For 9 crystals that contain oxygen, the table gives the band gaps that LDA calculations in Quantum ESPRESSO yield. r2SCAN provides the relaxed crystal structures that these calculations start from. The formula alone fixes the mean atomic mass, so this column does not depend on the calculations.

\begin{tabular}{lrrr}
\hline
crystal & structure & band gap (eV) & mean atomic mass (u) \\
\hline
NiAgO2 & R-3m & 0.00 & 49.6 \\
ZnIn2GeO6 & P4/mmm & 0.00 & 46.4 \\
GeO2 & P4\_12\_12 & 3.35 & 34.9 \\
NbO2 & I4\_1/a & 0.17 & 41.6 \\
Ba2ZrHfO6 & P4/mmm & 3.21 & 64.0 \\
Sr2TiIrO6 & P4/mmm & 0.00 & 51.1 \\
CsNbO3 & P4mm & 1.58 & 54.8 \\
Ti2CoO4 & spinel & 0.00 & 31.2 \\
NaLiTaNbO6 & R3 & 3.28 & 40.0 \\
\hline
\end{tabular}

The data give no clear link between the mean atomic mass and the band gap.